Summary of density of states near the Fermi level, distance to the site's neighbours and change in volume per atom for point defects in crystals that contain niobium

This memo covers 7 point defects in crystals that contain niobium. Their density of states near the Fermi level, distance to the site's neighbours and change in volume per atom were calculated with CP2K using PBEsol, and the results are tabulated below.

| crystal | crystal structure | defect | DOS within 0.4 eV of the Fermi level (states/eV per atom) | mean distance to neighbours (Å) | change in volume (%) |
|---|---|---|---|---|---|
| TaNb3As2P2 | Pmm2 | 25% S | 0.306 | 2.541 | -0.3 |
| Nb3MoN4 | P-6m2 | 25% C | 0.328 | 2.180 | 1.0 |
| TiNbGe4 | F222 | 16.7% Ta | 0.370 | 2.810 | 0.0 |
| Nb2AsC | P6_3/mmc | 25% N | 0.390 | 2.187 | -0.4 |
| TaNb2N3 | P2_1/m | 16.7% F | 0.408 | 2.470 | 7.4 |
| NbCrN | P4/nmm | 12.5% Bi | 0.443 | 2.435 | 4.3 |
| Nb5C2N3 | P-6m2 | 20% Ti | 0.489 | 2.192 | -1.6 |

The density of states near the Fermi level and the distance to the site's neighbours do not appear to be related in any consistent way here. At the top of the range for density of states near the Fermi level is Nb5C2N3 with 20% Ti, with 0.489 states/eV per atom. At the bottom is TaNb3As2P2 with 25% S, with 0.306 states/eV per atom.